### Minimum optical phonon frequency and mean nearest-neighbour distance across crystals that contain phosphorus

Here are calculated minimum optical phonon frequency and mean nearest-neighbour distance for 7 crystals that contain phosphorus. The calculations were done with PET-OMAD-S in UPET. I took the mean atomic mass straight from the formula, not from the calculations.

```
crystal      structure  mean atomic mass (u)  min. optical phonon at Γ (cm⁻¹)  mean nearest-neighbour distance (Å)
Ga2In3As4P        Imm2                 81.46                            43.00                               2.5274
InAuP2             R3m                 93.43                            39.41                               2.4267
CaMg2PN         P4/mmm                 26.73                          −140.27                               2.3125
In3Sb3As2P4         Cm                 81.96                            20.86                               2.5894
Zn3AlAs2P        P-6m2                 57.71                           −68.65                               2.4405
Ca2TiGeP4          I-4                 40.57                            71.87                               2.4665
B4Sb2AsP            Cm                 49.08                           101.95                               2.0629
```

I looked for a link between mean nearest-neighbour distance and minimum optical phonon frequency here and did not find a clear one. I would not tell InAuP2 and Zn3AlAs2P apart by mean nearest-neighbour distance (2.4267 Å and 2.4405 Å), but their minimum optical phonon frequency values, 39.41 cm⁻¹ and −68.65 cm⁻¹, differ clearly. The table gives imaginary phonon frequencies with a minus sign. I take any such value to mean that the structure is not stable in this form.